**Calculated minimum direct gaps of crystals that contain chlorine**

The following table gives calculated values of minimum direct gaps for 12 crystals that contain chlorine. The calculations were carried out in FLEUR at the LDA (VWN) level. The structures used here were not relaxed in the present calculations but had previously been relaxed with r2SCAN+D3(BJ). Unlike the other columns, the mean atomic mass was not calculated but derived from the formula of each crystal.

```
crystal,structure,mean atomic mass (u),minimum direct gap (eV)
AlCl3,C2/m,33.33,5.0
HgCl,I4/mmm,118.02,2.9
LiBiSCl2,Cmcm,63.78,2.3
Zn3CdCl8,R-3m,49.35,3.7
MgCl2,Pmma,31.74,4.1
Cd3Br4Cl2,P-1,80.86,2.8
Hg3Bi2S2Cl8,C2/m,91.16,2.9
BeCl2,Ibam,26.64,6.4
Hg2ICl,I4mm,140.88,2.4
YCl3,C2/m,48.81,4.4
La2GeCl2,R-3m,84.27,0.4
CuBiSCl2,Cmcm,75.10,0.6
```

At the upper end of the minimum direct gap values stands BeCl2 with 6.4 eV, and at the lower end stands La2GeCl2 with 0.4 eV. The mean atomic mass and the minimum direct gap broadly move in opposite directions, so that crystals whose mean atomic mass is higher usually have a smaller minimum direct gap. An exception to the trend appears when HgCl is compared with CuBiSCl2. The mean atomic mass of HgCl, 118.02 u, is higher than that of CuBiSCl2, 75.10 u, and still its minimum direct gap is larger, 2.9 eV against 0.6 eV.